The defect formation energy, outward shift of the neighbours and maximum shift of a host atom of silicon vacancies in crystals that contain silicon from calculation

Below are the defect formation energy, outward shift of the neighbours and maximum shift of a host atom of 8 silicon vacancies in crystals that contain silicon, all calculated with PBEsol using VASP 6.6.1.

| crystal | crystal structure | defect | defect formation energy (eV) | mean outward shift of neighbours (Å) | max. shift of a host atom (Å) |
|---|---|---|---|---|---|
| Si5Ge2 | R3m | Si vacancy (site 3 of 10), cell of 41 atoms | 3.06 | -0.53 | 1.9 |
| PdPt3Si4 | Pm | Si vacancy (site 2 of 4), cell of 31 atoms | 1.01 | -0.01 | 0.2 |
| Si | R-3 | Si vacancy (site 1 of 2), cell of 31 atoms | 2.50 | -0.40 | 1.1 |
| Si3C | P3m1 | Si vacancy (site 8 of 9), cell of 35 atoms | -0.79 | -0.05 | 2.1 |
| Si7Ge | R3 | Si vacancy (site 1 of 3), cell of 31 atoms | 1.47 | -0.41 | 1.2 |
| Si3Ge3N8 | P-6 | Si vacancy, cell of 27 atoms | 11.84 | 0.09 | 0.2 |
| HfTiSi2O8 | P3 | Si vacancy (site 2 of 2), cell of 35 atoms | 13.48 | -0.44 | 2.0 |
| Ba3Si4 | P4_2/mnm | Si vacancy (3-fold site), cell of 27 atoms | 0.09 | 0.00 | 0.6 |

Where the maximum shift of a host atom is larger, the outward shift of the neighbours is mostly smaller. Against this trend, the Si vacancy in Si3C has an outward shift of the neighbours of -0.05 Å, which is larger than the -0.53 Å of the Si vacancy in Si5Ge2, although its maximum shift of a host atom of 2.1 Å is larger than the 1.9 Å of the Si vacancy in Si5Ge2.

For the neutral defects listed, the energies are given for atoms exchanged with the pure elements.